### Calculated shear modulus and density of crystals of space group Pc

Calculated shear modulus and density are given below for 7 crystals of space group Pc. All values were obtained with PET-MAD-S 1.6 using UPET 0.3.1.

```
crystal  shear modulus (GPa)  density (g/cm³)
TaNbAsP                 98.3             9.46
HfWO4                   90.8            10.78
CdPdP4                  31.4             5.18
ZrWSe4                  32.0             7.35
WPbO5                   49.8             8.13
HfTiS4                  45.5             5.29
HgPdP4                  27.8             6.46
```

There is a broad tendency for the density and the shear modulus to rise together, with some exceptions. HfWO4 does not follow this pattern: its density is higher than that of TaNbAsP (10.78 g/cm³ against 9.46 g/cm³), yet its shear modulus is lower (90.8 GPa against 98.3 GPa). TaNbAsP has the highest shear modulus in the table, at 98.3 GPa, while HgPdP4 has the lowest, at 27.8 GPa.